**Calculated formation energy, mean nearest-neighbour distance and density of states near the Fermi level for crystals that contain niobium**

For 13 crystals that contain niobium, the formation energy, mean nearest-neighbour distance and density of states near the Fermi level were calculated at the PBEsol level using GPAW. The results are collected in the following table.

```
crystal             formation energy (eV/atom)  mean nearest-neighbour distance (Å)  DOS within 0.2 eV of the Fermi level (states/eV per atom)
SrTaNb2O6 (Amm2)                        -2.380                               2.0356                                                        0.3
Ta2Nb2Si3Ge (Pm)                        -0.357                               2.6489                                                        0.4
NbCu (WC type)                           0.231                               2.7261                                                        0.8
NbMoN2 (Pmm2)                           -0.956                               2.1849                                                        0.4
NbAs (rock salt)                        -0.288                               2.6056                                                        0.9
NbN (wurtzite)                          -0.909                               1.9651                                                        0.3
ScNbN2Cl2 (P-6m2)                       -1.069                               2.1249                                                        0.7
TaNbN2 (P3m1)                           -0.891                               1.9676                                                        0.2
NbSi2 (P6_422)                          -0.662                               2.5730                                                        0.4
NbO2 (rutile)                           -2.623                               2.0088                                                        0.5
HfNbGa6 (C2/m)                          -0.415                               2.6883                                                        0.2
NbAg (Cmme)                              0.060                               2.7639                                                        0.6
Hf2TaNbC4 (P4/mmm)                      -0.836                               2.2467                                                        0.3
```

- Crystals with a higher formation energy tend to have a larger mean nearest-neighbour distance as well.
- The trend does not hold for every pair. NbN has the higher formation energy (-0.909 eV/atom against -2.380 eV/atom), yet its mean nearest-neighbour distance is smaller than that of SrTaNb2O6 (1.9651 Å against 2.0356 Å).
- The formation energy is highest for NbCu and lowest for NbO2, at 0.231 eV/atom and -2.623 eV/atom respectively.